**The minimum direct gaps of crystals that contain phosphorus from calculation**

Using PySCF 2.15.1 and PBE+D3(BJ), we determined the minimum direct gaps of 9 crystals that contain phosphorus. The table summarizes these results. The calculations were carried out on structures relaxed with PBE. The mean atomic mass in the table was obtained directly from the formula and not from the calculations.

```
crystal,mean atomic mass (u),minimum direct gap (eV)
AlIn3P4 (Pmm2),61.92,0.933
Al5SbAs3P (Imm2),51.24,1.140
AlInP2 (P3m1),50.94,1.275
AlGaInP3 (P3m1),50.74,0.974
Al6SbAs3P2 (Cm),47.53,1.317
Al6As5P (Cm),47.29,1.865
Al5As4P (R3m),46.56,1.946
Al2GaAsP2 (P3m1),43.43,1.529
Al2AsP (P-4m2),39.96,1.556
```

Across the table, the minimum direct gap mostly decreased where the mean atomic mass increased. The tendency did not hold for Al6As5P compared with Al2GaAsP2: with a higher mean atomic mass (47.29 u against 43.43 u), Al6As5P had a larger minimum direct gap, 1.865 eV against 1.529 eV. For Al6SbAs3P2 and Al6As5P, the mean atomic mass was almost equal (47.53 u against 47.29 u), whereas the minimum direct gap differed clearly (1.317 eV against 1.865 eV). Grouping the crystals showed a mean minimum direct gap of 1.061 eV for the 3 that contain indium, against 1.559 eV for all others.